# Crystals that contain titanium and their mean nearest-neighbour distance and formation energy

The table lists 14 crystals that contain titanium. For each, it gives the mean nearest-neighbour distance and formation energy. All values were calculated with PBEsol in GPAW.

| crystal | structure | mean nearest-neighbour distance (Å) | formation energy (eV/atom) |
|---|---|---|---|
| HfTiNb2O8 | I-42m | 1.962 | -2.89 |
| Zr2TiN3 | P2_1/m | 2.182 | -1.90 |
| TiGe2SnO6 | R3m | 1.949 | -1.84 |
| TiGeSn2O8 | R3m | 1.793 | -1.75 |
| Ti2CoPtSi2 | P2_1/m | 2.389 | -0.97 |
| TiNbV2S8 | Cmm2 | 2.304 | -0.96 |
| TiNiGe | Pnma | 2.425 | -0.75 |
| TiTe | NiAs type | 2.755 | -0.70 |
| Ti3Ga2Pt3B | Amm2 | 2.433 | -0.60 |
| Hf2TiNiSi8 | Pm | 2.442 | -0.49 |
| Ti2Ta2Si3Ge | Pmmm | 2.577 | -0.43 |
| Ti2Al5Pt | P2 | 2.720 | -0.40 |
| Ti2B | Fd-3m | 2.178 | -0.24 |
| TiTaW2 | P4/mmm | 2.754 | -0.01 |

The top value of the formation energy belongs to TiTaW2: -0.01 eV/atom. The bottom value belongs to HfTiNb2O8: -2.89 eV/atom. The mean nearest-neighbour distance and the formation energy tend to rise together. A larger mean nearest-neighbour distance usually comes with a higher formation energy. Some crystals may not follow.

TiTe and Ti2B break this trend. TiTe has the larger mean nearest-neighbour distance of the two, 2.755 Å against 2.178 Å. Yet its formation energy is lower: -0.70 eV/atom against -0.24 eV/atom. 3 of the crystals contain oxygen. Their mean formation energy is -2.16 eV/atom. For the others it is -0.68 eV/atom. Not all of these crystals may be possible to make. Calculations of this kind cannot tell. Some are known only on paper.